**Computed ionisation energy and mean nearest-neighbour distance of selected films that contain sulfur**

Calculations with PBE+D3(BJ) in SIESTA provided the ionisation energy and mean nearest-neighbour distance of the 7 films that contain sulfur in the table.

| crystal | crystal structure | film | ionisation energy (eV) | mean nearest-neighbour distance (Å) |
|---|---|---|---|---|
| CdS(10-10) | wurtzite | 3.6 Å | 5.8 | 2.491 |
| Li2SO4(001) | P2_1/c | 8.0 Å | 7.1 | 1.623 |
| BaS2(001) | Cmcm | 15.0 Å | 3.6 | 2.493 |
| In2CuPS2(100) | I-4m2 | 8.0 Å | 4.7 | 2.417 |
| Ba2SO(11-20) | R-3m | 6.2 Å | 2.8 | 2.717 |
| MgCdSeS(11-20) | P3m1 | 8.3 Å | 6.2 | 2.484 |
| ZnHgSeS(11-20) | P3m1 | 4.1 Å | 6.1 | 2.394 |

Of the crystals in the table, Ba2SO(11-20) has the largest mean nearest-neighbour distance (2.717 Å) and Li2SO4(001) the smallest mean nearest-neighbour distance (1.623 Å). For most pairs of crystals in the table, the one with the higher ionisation energy has the smaller mean nearest-neighbour distance. One deviation concerns CdS(10-10) and In2CuPS2(100): with 5.8 eV against 4.7 eV, CdS(10-10) has the higher ionisation energy, yet its mean nearest-neighbour distance, 2.491 Å, is larger than the 2.417 Å of In2CuPS2(100).